We consider 18 films with (110) faces that contain magnesium. Their density of states near the Fermi level, work function and surface energy were calculated at the PBE level with VASP 6.6.1 and are listed in the table.

```
crystal	crystal structure	film	DOS within 0.2 eV of the Fermi level (states/eV per atom)	work function (eV)	surface energy (J/m²)
MgPd(110)	CsCl type	9.0 Å	0.426	4.055	1.09
YMg(110)	CsCl type	10.8 Å	1.335	3.564	0.96
Mg2ZnPd(110)	Heusler	9.1 Å	0.502	3.845	0.89
MgAu(110)	CsCl type	9.3 Å	0.345	4.106	0.81
MgNiBi(110)	half-Heusler	8.9 Å	0.686	4.148	0.81
Mg2Zn(110)	C2/c	8.6 Å	0.477	3.525	0.81
LaMgAlAu(110)	F-43m	10.2 Å	0.694	3.433	0.80
MgAlAg2(110)	Heusler	6.9 Å	0.356	4.248	0.80
LiMg2Ag(110)	Heusler	9.4 Å	0.438	3.872	0.80
LaMg(110)	CsCl type	8.4 Å	1.090	3.238	0.78
Li2LuMg(110)	Heusler	7.5 Å	1.146	3.295	0.75
Mg2ZnAg(110)	Heusler	14.1 Å	0.343	3.979	0.74
Mg4CdAg5(110)	P4/mmm	4.8 Å	0.462	3.833	0.73
Ca2LiMg(110)	Heusler	5.6 Å	1.161	2.845	0.50
SrMg(110)	CsCl type	17.8 Å	1.011	2.808	0.49
MgPb(110)	P4/mmm	13.1 Å	0.476	3.821	0.44
MgHg2(110)	I4/mmm	13.8 Å	0.345	3.957	0.27
MgHgS2(110)	P4/mmm	13.6 Å	0.209	4.861	0.22
```

Among these crystals, YMg(110) has the highest density of states near the Fermi level, 1.335 states/eV per atom, and MgHgS2(110) the lowest, 0.209 states/eV per atom. In general, the density of states near the Fermi level is lower where the work function is larger, with some exceptions.

An example that departs from the trend is MgNiBi(110). Its work function of 4.148 eV lies above the 3.872 eV of LiMg2Ag(110), yet its density of states near the Fermi level is higher: 0.686 states/eV per atom against 0.438 states/eV per atom. A further exception is found for YMg(110) and SrMg(110): YMg(110) has the larger work function (3.564 eV against 2.808 eV), yet its density of states near the Fermi level of 1.335 states/eV per atom is higher than the value of 1.011 states/eV per atom for SrMg(110). With almost equal work functions (3.564 eV for YMg(110), 3.525 eV for Mg2Zn(110)), the two crystals still differ distinctly in density of states near the Fermi level: 1.335 states/eV per atom against 0.477 states/eV per atom. Taking only the 3 crystals that contain lithium, the mean density of states near the Fermi level comes to 0.915 states/eV per atom. Over all other entries it is 0.584 states/eV per atom.